## Table of formation energy and volume per atom, crystals that contain lead

Calculations with SevenNet-0 in SevenNet gave formation energy and volume per atom for 14 crystals that contain lead. The results are listed below. Unlike the other values, the mean atomic mass is fixed by the formula.

```
crystal        structure  formation energy (eV/atom)  mean atomic mass (u)  volume per atom (Å³)
ZnAlPb              P4mm                       0.152                   100                 22.95
HgPtPb4             I422                      −0.010                   204                 27.20
Cd2Pb3Te4Se           Cm                      −0.415                   144                 31.75
SnPb2SeS2           P3m1                      −0.505                   113                 27.35
Pb4Se3S            Pm-3m                      −0.559                   137                 29.33
Pb3Se2S             Immm                      −0.560                   135                 29.08
Sn3PbO8             Cmmm                      −1.462                    58                 13.09
Cs2CdPbBr3Cl3       Pmmm                      −1.481                    93                 36.72
ZrPbBi2O6           Pmm2                      −1.666                    81                 18.10
TiSnPb2O6           I4/m                      −1.877                    68                 13.23
HfNbSnPbO6         F-43m                      −2.207                    69                 14.10
Ti3SnPb2O9         P-3m1                      −2.290                    55                 12.47
Sr2HfPbO6           Amm2                      −2.522                    66                 15.01
SrHf2Si6PbO18       P312                      −2.944                    40                 14.03
```

Cs2CdPbBr3Cl3 has the largest volume per atom in the table, 36.72 Å³. The smallest volume per atom belongs to Ti3SnPb2O9, with 12.47 Å³. Where the mean atomic mass is higher, the volume per atom is mostly larger too. Compare HgPtPb4 and Cs2CdPbBr3Cl3. For HgPtPb4, the mean atomic mass is 204 u, for Cs2CdPbBr3Cl3 it is 93 u. So the mean atomic mass of HgPtPb4 is higher. But the volume per atom of HgPtPb4, 27.20 Å³, is smaller than that of Cs2CdPbBr3Cl3, 36.72 Å³. 7 crystals contain oxygen. Their mean volume per atom is 14.29 Å³. For the others it is 29.20 Å³.